The following table gives calculated values of the electron affinity, minimum direct gap and ionisation energy for 9 single layers. All calculations were carried out with PBE+D3 in Quantum ESPRESSO.

| crystal | electron affinity (eV) | minimum direct gap (eV) | ionisation energy (eV) |
|---|---|---|---|
| MgCl2 | 2.3 | 6.0 | 8.3 |
| CdCl2 | 4.1 | 3.9 | 8.0 |
| CdGeCl6 | 5.2 | 2.6 | 7.7 |
| HgGeCl6 | 5.2 | 2.4 | 7.5 |
| CdBr2 | 3.9 | 3.2 | 7.2 |
| In2S3 | 5.8 | 1.3 | 6.9 |
| SnS2 | 5.2 | 1.8 | 6.8 |
| GeS2 | 4.2 | 1.6 | 5.7 |
| InTe | 4.0 | 1.5 | 5.4 |

In most cases, a crystal with a higher ionisation energy than another also had a larger minimum direct gap. An exception was found in In2S3 and GeS2. Although the ionisation energy was higher for In2S3 (6.9 eV) than for GeS2 (5.7 eV), the minimum direct gap of In2S3 was smaller: 1.3 eV against 1.6 eV. Splitting the table into the 4 crystals that contain chlorine and the rest gave mean values of the minimum direct gap of 3.7 eV and 1.9 eV, respectively. The values of the minimum direct gap spanned the range between In2S3, with 1.3 eV, and MgCl2, with 6.0 eV.